# Computed effective electron mass, density and band gap across crystals of space group P2/m

For this table we calculated the effective electron mass, density and band gap of 9 crystals of space group P2/m, using PBEsol as implemented in VASP 6.6.1.

| crystal | electron mass (mₑ) | density (g/cm³) | band gap (eV) |
|---|---|---|---|
| ScGaInBN4 | 0.323 | 4.8 | 1.336 |
| YAl5N6 | 0.414 | 4.5 | 1.828 |
| MgScSe2I | 0.739 | 4.3 | 1.037 |
| NaScZn4N4 | 0.145 | 5.7 | 0.873 |
| AlIn3Cu4O8 | 0.503 | 6.2 | 0.543 |
| BaCaMg4Bi4 | 0.045 | 5.9 | 0.414 |
| AlInCu2O4 | 0.565 | 5.9 | 1.063 |
| NaMgHCl2 | 0.442 | 2.2 | 4.035 |
| Li4LaNbN4 | 0.513 | 4.7 | 0.934 |

The band gap mostly runs against the density: when the density is higher, the band gap is usually smaller. One exception is ScGaInBN4. Its density is higher than that of MgScSe2I (4.8 g/cm³ against 4.3 g/cm³), yet its band gap is larger (1.336 eV against 1.037 eV).

AlInCu2O4 and Li4LaNbN4 also go against the tendency: AlInCu2O4 has the higher density of the two (5.9 g/cm³ against 4.7 g/cm³), yet its band gap is larger (1.063 eV against 0.934 eV). At the upper end of the band gap range is NaMgHCl2, with 4.035 eV. At the lower end is BaCaMg4Bi4, with 0.414 eV.

Band gaps calculated with PBEsol are usually smaller than measured ones. Keep in mind that these results say nothing about whether each crystal can be made. Some are known only from calculations.